### Properties of crystals with the zinc-blende structure: band gap and volume per atom

Calculations with PBE+D3(BJ), performed in the unnamed code, provide the band gap and volume per atom of the 7 crystals with the zinc-blende structure shown below.

```
crystal  band gap (eV)  volume per atom (Å³)
AlAs               1.4                  22.7
TiB                0.0                  14.7
AlN                3.3                  10.4
BAs                1.2                  13.5
BN                 4.5                   5.9
GaN                1.7                  11.5
MnS                0.0                  14.9
```

A larger band gap tends to go with a smaller volume per atom, although the relation is not strict. The tendency does not hold for AlAs and TiB: AlAs has the larger band gap of the two, 1.4 eV against 0.0 eV, but its volume per atom, 22.7 Å³, is larger than that of TiB, 14.7 Å³. Averaged over the 3 crystals that contain nitrogen, the band gap is 3.2 eV. The remaining crystals give a mean of 0.6 eV. For the series BN 4.5 eV, AlN 3.3 eV, GaN 1.7 eV, whose members differ only in one element taken from successive periods of the same group, the band gap decreases at every step.